For 17 crystals of space group P-6, the elastic constant C13, shear modulus and elastic constant C33 were calculated with PBEsol using the unnamed plane-wave code, and the table gives the results.

```
crystal,C13 (GPa),shear modulus (GPa),C33 (GPa)
Pt6SiGe2,196,39.89,226.1
TaVN2,161,181.21,683.1
TaNbMoP3,172,133.11,436.7
Ta2VN3,147,179.13,668.9
Hf3Si3N8,96,39.60,320.6
Zr3Si3N8,69,30.04,293.6
Ge3Sn3N8,38,51.80,280.5
TaWMoP3,180,142.64,489.9
Ta2NbN3,165,188.95,682.6
HfTaVN3,125,156.52,636.0
NbVN2,142,235.69,847.4
TaMoN2,197,126.12,658.3
Ta2WN3,220,142.15,626.9
TaNbC2,209,85.99,523.6
Ta2MoN3,199,140.46,612.7
TiTaVN3,131,165.77,659.5
TaReMoP3,183,136.80,496.8
```

NbVN2 has the highest shear modulus, 235.69 GPa, while Zr3Si3N8 has the lowest, 30.04 GPa. Crystals with a higher elastic constant C33 mostly have a higher shear modulus as well. TaMoN2 and TaWMoP3 run against this tendency: TaMoN2 has the higher elastic constant C33 (658.3 GPa against 489.9 GPa), yet its shear modulus is lower, 126.12 GPa against 142.64 GPa. Of the crystals listed, 3 contain silicon. Their mean shear modulus is 36.51 GPa, while that of the others is 147.60 GPa.